Let me start with what is in the table: 12 crystals of three elements and their minimum direct gap and effective electron mass, each value from a VASP calculation with r2SCAN+D4. These calculations start from structures relaxed earlier with another method, namely PBE.

```
crystal  structure  minimum direct gap (eV)  electron mass (mₑ)
AlB3N4        P3m1                    5.503                0.72
Li3AsO4     Pmn2_1                    4.896                0.60
Sr3Se2S      P-6m2                    3.036                0.65
AlInO3         R3c                    2.888                0.30
Ba3Se2S      P-6m2                    2.582                0.64
Mg3Se2S      P-6m2                    2.580                0.48
Ga2CdO4     spinel                    2.204                0.21
Al3GaP4      P-43m                    1.986                0.41
In2CdO4     spinel                    1.496                0.19
MgZn6O7       Imm2                    1.326                0.21
GaInP2          Cm                    1.153                0.10
GaInP2         R3m                    1.020                0.09
```

Broadly, crystals with a larger effective electron mass also have a larger minimum direct gap, though not every pair follows this. Take Mg3Se2S and AlInO3, though. The effective electron mass of Mg3Se2S is larger, 0.48 mₑ to 0.30 mₑ, but its minimum direct gap, at 2.580 eV, is smaller than the 2.888 eV of AlInO3. If we take just the 4 crystals that contain indium, their effective electron mass averages 0.17 mₑ, against 0.49 mₑ for the other crystals.